Lattice parameter a and density of crystals of space group I-4m2 that contain phosphorus

The table lists lattice parameter a and density for 8 crystals of space group I-4m2 that contain phosphorus, all calculated with PET-OMat-S+D3(BJ) in UPET 0.3.1.

| crystal | a (Å) | density (g/cm³) |
|---|---|---|
| K5SrCaP3 | 5.17 | 2.200 |
| Al3SbP2 | 4.01 | 3.200 |
| Al2InP3 | 3.95 | 3.315 |
| Al2Ga3P5 | 3.85 | 3.436 |
| AlGa2P3 | 3.85 | 3.553 |
| Cs5SrCaP3 | 5.42 | 3.909 |
| GaIn2As2P | 4.16 | 5.180 |
| In5As4P | 4.29 | 5.372 |

A mean lattice parameter a of 3.92 Å belongs to the 4 crystals that contain aluminium. For the remaining crystals it is 4.76 Å. Here, knowing the lattice parameter a of a crystal says little about its density. Caution: some of these crystals exist only on paper, and calculations like these cannot tell whether all of them can be made.